### Computed maximum atomic spin moment and maximum gap near the Fermi level for chromium vacancies

Here are 8 chromium vacancies, each with its maximum atomic spin moment and maximum gap near the Fermi level as calculated using PBE in VASP.

```
crystal    crystal structure                                                               defect  max. spin moment of an atom (μB)  max. gap near the Fermi level (eV)
K3NaCr2O8              P-3m1                                         Cr vacancy, cell of 27 atoms                             1.353                                1.74
NaLiCr2O4                P-1                                         Cr vacancy, cell of 31 atoms                             2.692                                0.85
KCrS2                   R-3m                                         Cr vacancy, cell of 27 atoms                             2.658                                0.84
CrF3                    R-3c                                         Cr vacancy, cell of 31 atoms                             2.814                                0.67
NaCrSe2                 R-3m                                         Cr vacancy, cell of 27 atoms                             2.833                                0.60
TaCrO4                  Cmmm  Cr vacancy, −3% biaxial strain in the (001) plane, cell of 23 atoms                             2.540                                0.31
CrAuO2                  R-3m                                         Cr vacancy, cell of 27 atoms                             2.495                                0.29
Sr2VCrO6               Fm-3m                                         Cr vacancy, cell of 39 atoms                             1.778                                0.20
```

Plotting the maximum gap near the Fermi level against the maximum atomic spin moment for these crystals would give a scatter with no clear trend. No crystal in the table has a maximum gap near the Fermi level above that of the Cr vacancy in K3NaCr2O8, which comes to 1.74 eV, and none falls below that of the Cr vacancy in Sr2VCrO6, at 0.20 eV.